**Formation energy and minimum optical phonon frequency of selected crystals that contain lead**

The table lists the formation energy and minimum optical phonon frequency of 11 crystals that contain lead, calculated with SevenNet-0 in SevenNet.

```
crystal      structure  formation energy (eV/atom)  min. optical phonon at Γ (cm⁻¹)
BaPbH6            R-3m                       0.022                            -57.0
K4AuPd3Pb4        C222                      -0.224                             20.3
CuPb3Te2Se2         Pm                      -0.339                             23.1
ZnPbTeSe           R3m                      -0.477                             27.4
Nb3SnPb2O9       P-3m1                      -1.920                            -95.7
ZrSnPb2O6        Fm-3m                      -1.936                           -161.7
Tl2SnPbF6       P4/mmm                      -2.019                           -135.2
TiSiPb2O6       P4/mmm                      -2.079                           -288.1
Zr2SnPbO6          R3m                      -2.465                             39.6
HfTiPb2O6          R3m                      -2.468                            -62.2
SrTi3Pb2O9        Amm2                      -2.624                             44.9
```

In this table the formation energy and the minimum optical phonon frequency show no clear relation. The minimum optical phonon frequency ranges from -288.1 cm⁻¹ for TiSiPb2O6 to 44.9 cm⁻¹ for SrTi3Pb2O9. Negative values in the phonon table are to be read as imaginary frequencies. Their presence shows that the structure, as given, is unstable.